### Computed minimum direct gaps of crystals of space group C2

The table lists the minimum direct gaps of 10 crystals of space group C2, calculated with r2SCAN in VASP. All structures were first relaxed with PBEsol. No calculation is needed for the mean atomic mass, which follows from the formula.

```
crystal      minimum direct gap (eV)  mean atomic mass (u)
YScSi2O7                         5.6                    27
Ti2GeO6                          4.4                    29
HfSi3O8                          5.8                    33
HfSiGe2O8                        5.0                    40
WSiGe2O8                         2.1                    40
ScHf2AlO7                        4.6                    49
YScHf2O7                         5.2                    55
AlCuSb2P2                        1.1                    66
ZnAl2Te2Se2                      1.9                    76
SiSnSe4                          1.3                    77
```

The largest minimum direct gap belongs to HfSi3O8, at 5.8 eV. The smallest belongs to AlCuSb2P2, at 1.1 eV. The mean atomic mass tends to be lower where the minimum direct gap is larger. Counterexample: YScHf2O7 and Ti2GeO6. Minimum direct gap: 5.2 eV and 4.4 eV. Mean atomic mass: 55 u and 29 u. So YScHf2O7 has the larger minimum direct gap and yet the higher mean atomic mass.

These calculations do not show whether all of these crystals can be made. Some of them exist only on paper.